Density and mean nearest-neighbour distance of crystals of three elements

The following table summarizes the density and mean nearest-neighbour distance of 11 crystals of three elements, as calculated with the chgnet package at the CHGNet 0.3.0 level. The mean atomic mass was obtained from the formula and not from the calculations.

\begin{tabular}{lrrr}
\hline
crystal & density (g/cm³) & mean nearest-neighbour distance (Å) & mean atomic mass (u) \\
\hline
Cd3Se2S (Imm2) & 5.1 & 2.61 & 87.87 \\
HfCoW (Fmmm) & 14.9 & 2.58 & 140.42 \\
Ti3MoSi8 (C222) & 4.6 & 2.54 & 38.69 \\
OsSbSe (P2\_1/c) & 10.6 & 2.53 & 130.32 \\
ZrRuN2 (R-3m) & 8.2 & 2.23 & 55.08 \\
Ga4SbN3 (P-43m) & 5.8 & 2.14 & 55.33 \\
SrTiO3 (Imma) & 5.0 & 2.11 & 36.70 \\
CaVO3 (cubic perovskite) & 4.1 & 2.08 & 27.80 \\
LiMnO2 (P-1) & 4.0 & 2.00 & 23.47 \\
MnCuO2 (P-1) & 5.1 & 1.87 & 37.62 \\
TiSi3O8 (C2/m) & 4.2 & 1.80 & 21.68 \\
\hline
\end{tabular}

The largest mean nearest-neighbour distance in the table is found for Cd3Se2S (2.61 Å), and the smallest for TiSi3O8 (1.80 Å). In most cases, the mean nearest-neighbour distance is larger where the mean atomic mass is higher. This tendency does not hold for Ga4SbN3 and Ti3MoSi8. Although Ga4SbN3 has the higher mean atomic mass of the two (55.33 u against 38.69 u), its mean nearest-neighbour distance, 2.14 Å, is smaller than that of Ti3MoSi8, 2.54 Å.